Table of formation energy and band gap: crystals of space group Cm that contain arsenic

We calculated formation energy and band gap for 13 crystals of space group Cm that contain arsenic with PBE, running GPAW 26.7.0. The values follow. The mean atomic mass is not a calculated result but follows from the formula.

```
crystal,formation energy (eV/atom),band gap (eV),mean atomic mass (u)
Ta2AsP,-0.7478,0.00,116.95
In3SbAs2,-0.1921,0.00,102.68
GaIn5As6,-0.2612,0.00,91.11
Ga2In3As5,-0.2766,0.00,85.85
Al3Ga3BiSb3As2,-0.2042,0.24,84.52
Ga3SbAs2,-0.2622,0.00,80.13
AlB3Bi2As2,0.4414,0.00,78.40
Al2In3As5,-0.3326,0.26,77.30
Al3B3Bi2SbAs3,0.1248,0.47,73.16
Al5GaInAs7,-0.4249,1.06,60.28
Al2In3AsP4,-0.3779,1.07,59.72
Al3SbAs2,-0.3505,0.64,58.76
Al4GaBAs6,-0.2802,0.27,53.17
```

Crystals with a larger band gap mostly have a lower mean atomic mass. Al5GaInAs7 and Al4GaBAs6 go against this tendency. The band gap of Al5GaInAs7 is 1.06 eV and that of Al4GaBAs6 is 0.27 eV, but the mean atomic mass of Al5GaInAs7, 60.28 u, is higher than that of Al4GaBAs6, 53.17 u. The 8 crystals that contain aluminium have a mean band gap of 0.50 eV, the others one of 0.00 eV. These calculations do not show whether all of these crystals can be made, and some exist only on paper.